### Calculated band gaps for crystals of space group P-4m2

I calculated the band gaps of 8 crystals of space group P-4m2 with AM05, using SIESTA, and the table lists the results. The structures used here had been relaxed beforehand with PBE, not with the method of the calculations themselves. Of the quantities listed, only the mean atomic mass is not a calculated value, because it is given by the formula.

| crystal | mean atomic mass (u) | band gap (eV) |
|---|---|---|
| TiAl2Co2W | 67 | 0.00 |
| Nb4Pd3P8 | 63 | 0.00 |
| YInAs2N4 | 51 | 0.00 |
| LaNbO4 | 49 | 1.28 |
| Ti4Ni3P8 | 41 | 0.00 |
| Al2AsP | 40 | 1.19 |
| ScNbO4 | 34 | 1.78 |
| NbAlO4 | 31 | 2.07 |

A larger band gap mostly goes with a lower mean atomic mass in this table. Compare LaNbO4 and Ti4Ni3P8. Although the band gap of LaNbO4 (1.28 eV) is larger than that of Ti4Ni3P8 (0.00 eV), the mean atomic mass of LaNbO4 (49 u) is higher than that of Ti4Ni3P8 (41 u). Averaged over the 3 crystals that contain oxygen, the band gap comes to 1.71 eV, against 0.24 eV for the rest. The band gaps from AM05 tend to be smaller than measured band gaps.